Computed values of band gap and effective electron mass for crystals of 5 elements

Calculations with SCAN in VASP were carried out for 14 crystals of 5 elements. The table gives the resulting band gap and effective electron mass. Structural relaxation was carried out separately, with PBE, before the present calculations. The mean atomic mass is derived from the formula alone and does not come from the calculations.

| crystal | structure | mean atomic mass (u) | band gap (eV) | electron mass (mₑ) |
|---|---|---|---|---|
| Cs2SnPbBr3Cl3 | Pm | 93.8 | 1.66 | 0.232 |
| Sc2GaInCd2O8 | C2/m | 44.8 | 2.22 | 0.273 |
| Al5GaIn6As2P10 | P1 | 56.4 | 1.46 | 0.135 |
| RbSrLaTeO6 | F-43m | 53.6 | 3.49 | 0.540 |
| AlGa2In3AsP5 | P1 | 61.7 | 1.04 | 0.096 |
| AlGaCd3SnO8 | Cm | 48.6 | 0.99 | 0.206 |
| ScAl2GaIn2N6 | Cm | 40.2 | 1.77 | 0.218 |
| Y3ScAl6In2N12 | P31m | 36.3 | 2.21 | 0.272 |
| Al2In2CdHgO8 | Pm | 51.8 | 0.82 | 0.218 |
| ScAlGaInO6 | Cm | 35.2 | 3.06 | 0.345 |
| Hf4SiGeSn2O16 | Pmmm | 54.5 | 2.42 | 0.359 |
| RbSrLaMoO6 | F-43m | 50.4 | 2.21 | 0.756 |
| Sr4Zr2SnPbO12 | P4/m | 52.5 | 2.12 | 0.392 |
| Y3Sc2Al6InN12 | P31m | 33.4 | 2.39 | 0.287 |

There is a general tendency for the band gap to be larger in crystals whose effective electron mass is larger. Comparing RbSrLaMoO6 with ScAlGaInO6 gives a counterexample. The effective electron mass is larger for RbSrLaMoO6 (0.756 mₑ against 0.345 mₑ), while the band gap is smaller (2.21 eV against 3.06 eV). Likewise, Sr4Zr2SnPbO12 does not follow the tendency when set beside Sc2GaInCd2O8. Its effective electron mass is larger (0.392 mₑ against 0.273 mₑ for Sc2GaInCd2O8), and yet its band gap (2.12 eV) is smaller than that of Sc2GaInCd2O8 (2.22 eV). Averaged over the 3 crystals that contain strontium, the effective electron mass is 0.563 mₑ. For the others the average is 0.240 mₑ.